Crystals that contain sulfur: volume per atom, formation energy and density

I calculated the volume per atom, formation energy and density of 8 crystals that contain sulfur with rev-vdW-DF2 in VASP, and the results are in the table below. The mean atomic mass column does not come from the calculations but from the chemical formula.

| crystal | mean atomic mass (u) | volume per atom (Å³) | formation energy (eV/atom) | density (g/cm³) |
|---|---|---|---|---|
| ZnCu2GeS4 (I-42m) | 49 | 18.87 | −0.55 | 4.3 |
| GeSeS (P3m1) | 61 | 21.37 | −0.23 | 4.8 |
| Cd3SO6 (P2_1/m) | 47 | 13.20 | −1.30 | 5.9 |
| ZrMoTe2SeS (P3m1) | 92 | 23.98 | −0.72 | 6.4 |
| Ge2Bi2Te4S (R3m) | 123 | 30.12 | −0.16 | 6.8 |
| VReW2S8 (Imm2) | 72 | 17.58 | −0.96 | 6.8 |
| Pb4Te2SeS (Pm) | 149 | 31.73 | −0.47 | 7.8 |
| W4Te7S (P3m1) | 138 | 24.39 | −0.13 | 9.4 |

As a rule, a higher density goes with a higher mean atomic mass in this table, with some exceptions. Cd3SO6 and ZnCu2GeS4 go against this. The density of Cd3SO6 is higher (5.9 g/cm³ against 4.3 g/cm³), but its mean atomic mass is lower than that of ZnCu2GeS4 (47 u against 49 u). The volume per atom explains why ZnCu2GeS4 comes out less dense than Cd3SO6 despite its heavier atoms. Each atom in ZnCu2GeS4 has 18.87 Å³, while in Cd3SO6 it has 13.20 Å³. If you separate the 4 crystals that contain tellurium from the others, the mean density comes to 7.6 g/cm³ for them and 5.5 g/cm³ for the rest. W4Te7S has the highest density in the table, 9.4 g/cm³, and ZnCu2GeS4 the lowest, 4.3 g/cm³.